# Table of Young's modulus, volume per atom and formation energy for crystals of space group Cm

For 11 crystals of space group Cm, the Young's modulus, volume per atom and formation energy were calculated with SevenNet-l3i5 using SevenNet 0.13.0, and the results are collected below.

```
crystal,Young's modulus (GPa),volume per atom (Å³),formation energy (eV/atom)
Y3Sc2InN6,246.69,13.525,-1.4291
Ga2In4As5P,67.09,27.080,-0.2665
Al3Ga3As2P4,95.06,21.606,-0.4966
Al5NiCu,94.83,14.499,-0.2632
CoNiCu2,186.34,11.256,0.0529
Al3SbAsP,75.12,24.844,-0.3992
Rb6ScAlO6,27.42,21.557,-1.9559
CuAgGeTe3,33.59,29.891,-0.0972
Sc2AlGaN4,270.66,10.487,-1.2384
Pt3Te4Se2,28.54,26.085,-0.4057
AlGa2In2P5,93.90,22.915,-0.3827
```

Crystals with a higher Young's modulus mostly have a smaller volume per atom. Ga2In4As5P and Rb6ScAlO6 go against this: Ga2In4As5P has a Young's modulus of 67.09 GPa and Rb6ScAlO6 one of 27.42 GPa, but the volume per atom is 27.080 Å³ for Ga2In4As5P and 21.557 Å³ for Rb6ScAlO6, so that of Ga2In4As5P is larger.

Looking at the Young's modulus, Rb6ScAlO6 is at the low end of the table with 27.42 GPa and Sc2AlGaN4 at the high end with 270.66 GPa. With a Young's modulus of 94.83 GPa, Al5NiCu is very close to AlGa2In2P5 at 93.90 GPa. In volume per atom, however, the two are well apart, at 14.499 Å³ and 22.915 Å³. On average, the Young's modulus comes to 181.59 GPa for the 3 crystals that contain scandium and to 84.31 GPa for the remaining ones.